Change in volume per atom and distance to the site's neighbours of point defects in crystals that contain lead

Each row is one of 11 point defects in crystals that contain lead, with its change in volume per atom and distance to the site's neighbours as calculated with SevenNet-0 in SevenNet.

```
crystal    crystal structure                                             defect  change in volume (%)  mean distance to neighbours (Å)
PbTe               rock salt                         Ag-doped, cell of 32 atoms                -1.723                           3.1788
PbClF                 P4/nmm    25% In, −1.5% biaxial strain in the (001) plane                -1.647                           2.3342
Al2PbO4                 Ama2                         Si-doped, cell of 42 atoms                -0.153                           1.6452
Sn3PbTe4                Cmmm                         Bi-doped, cell of 32 atoms                 0.489                           3.1806
PbF2                fluorite                          S-doped, cell of 24 atoms                 3.951                           2.7268
Si2PbC3               P6_3mc                          N-doped, cell of 36 atoms                -0.380                           1.7900
Sn4PbSe5              I4/mmm                                             10% Cl                 1.746                           3.1473
Nb3Pb                  Pm-3n                                           12.5% In                -0.326                           3.0031
Ca6Pb2SeN              Fm-3m                          S-doped, cell of 40 atoms                -1.031                           2.7405
MgPbSeS                   Cm  25% Cl, −1.6% biaxial strain in the (11-20) plane                 0.797                           2.9404
EuPb3Te4               Pm-3m                                           6.25% Sb                -0.276                           3.2529
```

As for change in volume per atom and distance to the site's neighbours, I can't see a clear link between them in these numbers. Of all the crystals here, S-doped PbF2 gives the largest change in volume per atom, 3.951 %, and Ag-doped PbTe the smallest change in volume per atom, -1.723 %.